The table lists maximum shift of a host atom, defect formation energy and density of states near the Fermi level for 13 point defects in crystals that contain tantalum, calculated with PBE in the unnamed code.

| crystal | crystal structure | defect | max. shift of a host atom (Å) | defect formation energy (eV) | DOS within 0.4 eV of the Fermi level (states/eV per atom) |
|---|---|---|---|---|---|
| TaSi3Ge2C2 | Pm | Si-on-Ge antisite (2-fold site), cell of 32 atoms | 0.062 | 0.162 | 0.21 |
| TiTaC2 | P4/mmm | Ta vacancy, cell of 31 atoms | 0.060 | 6.431 | 0.27 |
| Ta7NbC8 | C2/m | C vacancy (site 3 of 4), cell of 31 atoms | 0.047 | 0.566 | 0.34 |
| Ta5NbN3 | Cm | Nb-on-Ta antisite (site 3 of 3), cell of 27 atoms | 0.012 | −0.057 | 0.38 |
| TaC | P6_3mc | C interstitial, cell of 37 atoms | 0.307 | 1.799 | 0.38 |
| TaVC2 | R-3m | Ta vacancy, cell of 27 atoms | 0.150 | 4.182 | 0.39 |
| TiTaN2 | P-3m1 | N vacancy, cell of 35 atoms | 0.087 | 3.257 | 0.57 |
| Ta3W4 | R3 | W-on-Ta antisite, cell of 35 atoms | 0.026 | −0.288 | 0.57 |
| Ti3Ta3Cu2Ru4 | P-3m1 | Ti vacancy (8-fold site), cell of 35 atoms | 0.094 | 2.382 | 0.57 |
| TaNb3P4 | Pm | Nb vacancy (site 2 of 3), cell of 31 atoms | 1.367 | 2.258 | 0.58 |
| TaW | Cmmm | N interstitial, cell of 33 atoms | 0.326 | −0.916 | 0.62 |
| Sc5Ta5Ge6 | Pm | Ta vacancy (site 1 of 4), cell of 31 atoms | 0.183 | 1.732 | 0.64 |
| Ta3Ge | Pm-3n | C interstitial, cell of 33 atoms | 0.537 | 1.208 | 0.71 |

Of all entries, the C interstitial in Ta3Ge has the highest density of states near the Fermi level, 0.71 states/eV per atom, and the Si-on-Ge antisite in TaSi3Ge2C2 the lowest density of states near the Fermi level, 0.21 states/eV per atom. A higher density of states near the Fermi level generally goes with a larger maximum shift of a host atom here, though not in every case. The Nb-on-Ta antisite in Ta5NbN3 and the Si-on-Ge antisite in TaSi3Ge2C2 go against this: the Nb-on-Ta antisite in Ta5NbN3 has the higher density of states near the Fermi level (0.38 states/eV per atom against 0.21 states/eV per atom) but the smaller maximum shift of a host atom (0.012 Å against 0.062 Å). Density of states near the Fermi level is almost the same for the Ti vacancy in Ti3Ta3Cu2Ru4 and the Nb vacancy in TaNb3P4, 0.57 states/eV per atom and 0.58 states/eV per atom, while maximum shift of a host atom differs clearly: 0.094 Å against 1.367 Å. For the 5 crystals that contain carbon, mean density of states near the Fermi level is 0.32 states/eV per atom. For all others it is 0.58 states/eV per atom.

All defects are neutral, with energies referred to atoms exchanged with the pure elements.